This memo reports formation energy, elastic constant C11, bulk modulus and Young's modulus for 10 crystals that contain sulfur. All values come from MACE-MPA-0 calculations in MACE. Whether all of these crystals can be made lies outside what these calculations show, and some of them exist only on paper.

| crystal | structure | formation energy (eV/atom) | C11 (GPa) | bulk modulus (GPa) | Young's modulus (GPa) |
|---|---|---|---|---|---|
| ScAl2GaS6 | R3 | -1.06 | 145.56 | 90.80 | 94.34 |
| Ba2ZrTiS6 | Fm-3m | -1.69 | 116.86 | 63.15 | 85.07 |
| ZnS | P6_3mc | -0.82 | 115.06 | 70.05 | 80.82 |
| LuTlSeS | R3m | -1.43 | 77.41 | 39.67 | 63.84 |
| Zn5TeSe2S2 | R3m | -0.67 | 86.62 | 54.35 | 62.07 |
| NaSbS2 | R-3m | -0.65 | 79.59 | 40.57 | 59.03 |
| GaCuS2 | R-3m | -0.39 | 93.76 | 70.85 | 54.76 |
| CdHg4TeS4 | R3m | -0.22 | 61.03 | 43.25 | 37.19 |
| Hg4TeSe2S | P3m1 | -0.17 | 58.16 | 39.35 | 35.77 |
| ZnSiS3 | R3c | -0.38 | 119.09 | 56.60 | 32.88 |

Crystals with a higher bulk modulus mostly have a higher elastic constant C11 as well. The trend fails for GaCuS2 against ZnSiS3: GaCuS2 leads in bulk modulus (70.85 GPa against 56.60 GPa), but its elastic constant C11 is lower (93.76 GPa against 119.09 GPa). Crystals that contain selenium, 3 in all, average 44.46 GPa in bulk modulus, against 62.18 GPa for the remainder.